Maximum shift of a host atom, defect formation energy and outward shift of the neighbours across aluminium vacancies

Listed are 12 aluminium vacancies with their maximum shift of a host atom, defect formation energy and outward shift of the neighbours, as calculated with PBEsol in VASP 6.6.1.

```
crystal,crystal structure,defect,max. shift of a host atom (Å),defect formation energy (eV),mean outward shift of neighbours (Å)
Al2GaP3,C222,"Al vacancy (site 3 of 3), cell of 23 atoms",0.07,4.8,-0.014
TiAl2,Cmcm,"Al vacancy (next to 8 Al and 4 Ti), cell of 35 atoms",0.08,1.8,-0.016
Al3GaP4,Amm2,"Al vacancy (site 2 of 2), cell of 31 atoms",0.13,5.0,-0.118
TaNbAl6,C2/m,"Al vacancy (next to 8 Al, 3 Nb and 1 Ta), cell of 23 atoms",0.14,2.8,-0.053
Al8Cu2PtRu,C222,"Al vacancy (next to 11 Al, 2 Cu and 2 Pt), cell of 35 atoms",0.20,1.3,-0.017
AlN,wurtzite,"Al vacancy, −0.5% biaxial strain in the (0001) plane, cell of 35 atoms",0.22,6.6,0.181
Al4SiO8,C2/m,"Al vacancy (4-fold site), cell of 25 atoms",0.24,12.1,0.149
Ga3AlN4,Amm2,"Al vacancy, cell of 31 atoms",0.27,9.2,0.262
AlGaO3,R3m,"Al vacancy (6-fold site), cell of 39 atoms",0.27,11.1,0.247
AlIn2N3,P3m1,"Al vacancy, cell of 23 atoms",0.36,8.2,0.350
Al2InSb3,I-4m2,"Al vacancy, cell of 29 atoms",0.44,2.4,-0.370
Al2In2AsP3,Pm,"Al vacancy (next to 1 As and 3 P), cell of 31 atoms",2.16,3.0,-0.565
```

In most cases, the defect formation energy increases as the outward shift of the neighbours does. An exception: the outward shift of the neighbours of the Al vacancy in Al8Cu2PtRu is larger than that of the Al vacancy in Al2In2AsP3 (-0.017 Å against -0.565 Å), whereas its defect formation energy is lower (1.3 eV against 3.0 eV). Separating the 3 crystals that contain nitrogen gives a mean outward shift of the neighbours of 0.264 Å for them and -0.084 Å for the rest.

All defects are neutral. Their energies refer to exchange of atoms with the pure elements.